Calculated density and volume per atom of crystals of space group Pm-3 that contain tin

Calculations with r2SCAN in VASP have now been completed for 11 crystals of space group Pm-3 that contain tin, and the table presents the resulting density and volume per atom. The mean atomic mass listed in the table is not a result of the calculations but follows directly from the chemical formula.

\begin{tabular}{lrrr}
\hline
crystal & mean atomic mass (u) & density (g/cm³) & volume per atom (Å³) \\
\hline
V6InSn & 67.4 & 7.4 & 15.104 \\
InW6Sn & 167.1 & 16.6 & 16.727 \\
Ta6SiSn & 154.1 & 14.5 & 17.636 \\
Nb6GaSn & 93.2 & 8.6 & 17.901 \\
Ti6InSn & 65.1 & 6.0 & 17.959 \\
Nb6AlSn & 87.9 & 8.1 & 17.994 \\
Ta6InSn & 164.9 & 14.7 & 18.639 \\
Nb6InSn & 98.9 & 8.8 & 18.653 \\
Nb6SnPb & 110.4 & 9.7 & 18.888 \\
Hf6AlSn & 152.1 & 12.0 & 20.996 \\
Zr6AlSn & 86.6 & 6.6 & 21.844 \\
\hline
\end{tabular}

Among all entries, the volume per atom is largest for Zr6AlSn, with 21.844 Å³, and smallest for V6InSn, with 15.104 Å³. Within this set of crystals, the density gives no reliable indication of the volume per atom. Density equals the mean atomic mass over the volume per atom. When these are expressed in u and Å³, multiplication by 1.6605 converts the result to g/cm³.